This entry collects distance to the site's neighbours, substitution energy and change in volume per atom for 9 cadmium-doped crystals. None of the values is measured: I calculated all of them in UPET 0.3.1 with PET-OMAD-S+D3(BJ).

| crystal | crystal structure | defect | mean distance to neighbours (Å) | substitution energy (eV) | change in volume (%) |
|---|---|---|---|---|---|
| InAgS2 | I-42d | Cd-doped, cell of 32 atoms | 2.484 | 0.6 | −0.3 |
| GaIn3AsP3 | Cm | Cd-doped, cell of 32 atoms | 2.495 | 0.7 | −0.1 |
| GaP | wurtzite | Cd-doped, −0.75% biaxial strain in the (0001) plane, cell of 36 atoms | 2.462 | 1.4 | 0.7 |
| GaBAs2 | R3m | Cd-doped, cell of 28 atoms | 2.474 | 1.4 | 0.8 |
| Al4Sb2AsP | P-42m | Cd-doped, cell of 32 atoms | 2.639 | 0.9 | 0.9 |
| MgGa2SnAs4 | I-42m | Cd-doped, cell of 40 atoms | 2.591 | 0.8 | 0.9 |
| AlP | zinc blende | Cd-doped, cell of 32 atoms | 2.487 | 1.8 | 1.2 |
| GaIn2AsP2 | P3m1 | Cd-doped, cell of 24 atoms | 2.547 | 1.1 | 1.4 |
| Al2GaN3 | P3m1 | Cd-doped, cell of 48 atoms | 2.124 | 3.8 | 1.6 |

I find the largest change in volume per atom for Cd-doped Al2GaN3 and the smallest for Cd-doped InAgS2, at 1.6 % and −0.3 % respectively. On the whole, the substitution energy is higher where the change in volume per atom is larger.

Cd-doped Al4Sb2AsP has a larger change in volume per atom than Cd-doped GaP (0.9 % against 0.7 %), yet its substitution energy is lower: 0.9 eV against 1.4 eV. A mean change in volume per atom of 0.3 % for the 3 crystals that contain indium stands against a mean of 1.0 % for all others.

The defect energies are for neutral defects, with atoms exchanged with the pure elements.